The following table collects the band gap and effective electron mass for 8 crystals that contain sulfur. Every entry comes from a calculation with revPBE in FLEUR. The structures used here were relaxed beforehand with PBE.

```json
[
  {"crystal": "Li8SeS3", "structure": "Pm-3m", "band gap (eV)": 3.21, "electron mass (mₑ)": 0.40},
  {"crystal": "Li8S3O", "structure": "Pm-3m", "band gap (eV)": 3.14, "electron mass (mₑ)": 0.47},
  {"crystal": "K8SeS3", "structure": "Pm-3m", "band gap (eV)": 2.47, "electron mass (mₑ)": 0.37},
  {"crystal": "ZnS", "structure": "zinc blende", "band gap (eV)": 2.14, "electron mass (mₑ)": 0.18},
  {"crystal": "LaTlSeS", "structure": "R3m", "band gap (eV)": 1.99, "electron mass (mₑ)": 0.91},
  {"crystal": "LuTlSeS", "structure": "R3m", "band gap (eV)": 1.19, "electron mass (mₑ)": 0.97},
  {"crystal": "ZnPbSeS", "structure": "P3m1", "band gap (eV)": 1.03, "electron mass (mₑ)": 0.40},
  {"crystal": "Zn2CdHgS4", "structure": "P3m1", "band gap (eV)": 0.80, "electron mass (mₑ)": 0.12}
]
```

- Reading down the effective electron mass column, LuTlSeS has the largest value at 0.97 mₑ, and Zn2CdHgS4 has the smallest at 0.12 mₑ.
- Plotting band gap against effective electron mass for this table would show a scatter without a clear trend.
- If we pick out the 3 crystals that contain zinc, their mean effective electron mass is 0.23 mₑ, compared with 0.62 mₑ for the remaining ones.

With revPBE, calculated band gaps usually come out smaller than the measured ones.